# Outward shift of the neighbours, defect formation energy and maximum shift of a host atom calculated for zinc vacancies

The table lists the outward shift of the neighbours, defect formation energy and maximum shift of a host atom of 7 zinc vacancies, calculated with MACE-MPA-0+D3(BJ) in MACE.

| crystal | crystal structure | defect | mean outward shift of neighbours (Å) | defect formation energy (eV) | max. shift of a host atom (Å) |
|---|---|---|---|---|---|
| Zn2CdO3 | P3m1 | Zn vacancy (site 2 of 2), cell of 23 atoms | 0.2 | 5.41 | 0.2 |
| ZnO | zinc blende | Zn vacancy, cell of 31 atoms | 0.1 | 1.61 | 0.1 |
| Mg2ZnO3 | Immm | Zn vacancy, cell of 29 atoms | 0.1 | 3.65 | 0.1 |
| CdZnS2 | P3m1 | Zn vacancy, cell of 35 atoms | -0.1 | 2.98 | 0.2 |
| MgZn2O3 | P-3m1 | Zn vacancy, cell of 23 atoms | 0.1 | 4.03 | 0.1 |
| Mg2ZnCdO4 | Cm | Zn vacancy (site 1 of 2), cell of 31 atoms | 0.2 | 5.11 | 0.4 |
| MgZn4O5 | R3m | Zn vacancy (site 1 of 4), cell of 29 atoms | 0.2 | 5.05 | 0.2 |

Among these crystals, the defect formation energy is highest for the Zn vacancy in Zn2CdO3, at 5.41 eV, and lowest for the Zn vacancy in ZnO, at 1.61 eV. In general, the defect formation energy is higher where the outward shift of the neighbours is larger. The Zn vacancy in ZnO and the Zn vacancy in CdZnS2 run against this tendency. The outward shift of the neighbours is 0.1 Å for the Zn vacancy in ZnO and -0.1 Å for the Zn vacancy in CdZnS2, but the defect formation energy of the Zn vacancy in ZnO, 1.61 eV, is lower than that of the Zn vacancy in CdZnS2, 2.98 eV. Energies of the neutral defects are referenced to the pure elements, with which atoms are exchanged.